## Table of volume per atom, density of states near the Fermi level and density for crystals of space group P6_3/mmc

Calculated with PBE in GPAW, the volume per atom, density of states near the Fermi level and density of 20 crystals of space group P6_3/mmc are set out below.

| crystal | volume per atom (Å³) | DOS within 0.2 eV of the Fermi level (states/eV per atom) | density (g/cm³) |
|---|---|---|---|
| ZnPd3 | 15.0 | 1.07 | 10.7 |
| Ta2InC | 15.8 | 0.42 | 12.9 |
| LiHgSn | 23.4 | 0.49 | 7.7 |
| CsTiCl3 | 28.4 | 0.51 | 3.4 |
| Ru2B3 | 9.4 | 0.20 | 8.2 |
| Pt2Ge | 16.0 | 0.53 | 16.0 |
| MnSi | 17.2 | 0.78 | 4.0 |
| LiMgSn | 22.2 | 0.38 | 3.7 |
| InNiAg | 16.9 | 0.53 | 9.2 |
| Ir2Si | 13.9 | 0.50 | 16.4 |
| InNiAu | 17.2 | 0.56 | 11.9 |
| ZrCuPb | 19.8 | 0.39 | 10.1 |
| Pt2Si3 | 16.3 | 0.31 | 9.6 |
| HgBiO2 | 20.2 | 0.57 | 9.1 |
| CsZrCl3 | 30.2 | 0.45 | 3.6 |
| Sc2In | 23.1 | 1.37 | 4.9 |
| HfC | 15.0 | 0.09 | 10.6 |
| Li2MgCd | 21.5 | 0.47 | 2.9 |
| NiSi | 15.5 | 0.50 | 4.6 |
| AlP | 19.9 | 0.14 | 2.4 |

Crystals with a larger volume per atom tend to have a lower density. The tendency does not hold for InNiAu and Ru2B3. Here the crystal with the larger volume per atom, InNiAu (17.2 Å³ against 9.4 Å³), has the higher density (11.9 g/cm³ against 8.2 g/cm³). With a mean atomic mass of 123.49 u against 46.91 u for Ru2B3, InNiAu ends up the denser of the pair despite its larger volume per atom. Because density is mean atomic mass divided by volume per atom, the heavier atoms account for this entirely.